**Table of density and volume per atom for crystals that contain palladium**

The table lists 11 crystals that contain palladium with their density and volume per atom. All values were calculated with PBEsol in VASP.

```
crystal,structure,density (g/cm³),volume per atom (Å³)
K3Pd,Cu3Au type,2.51,37.0
K2Pd,P4/mmm,2.86,35.8
LiPdF3,P6_3/mmc,4.11,13.8
PdS,P4_2/m,6.82,16.9
LiPd,WC type,6.98,13.5
TiPd,CsCl type,8.35,15.3
Pd2TeS,P-6m2,8.35,18.5
InPd,rock salt,9.36,19.6
YPd3,Cu3Au type,10.16,16.7
Pd2BiSb,P-6m2,10.66,21.2
LuPd,CsCl type,11.94,19.6
```

The volume per atom ranges from 13.5 Å³ for LiPd to 37.0 Å³ for K3Pd. Knowing the density of a crystal here gives no clear hint about its volume per atom. Divide the mean atomic mass in u by the volume per atom in Å³. Multiply the result by 1.6605. This gives the density in g/cm³.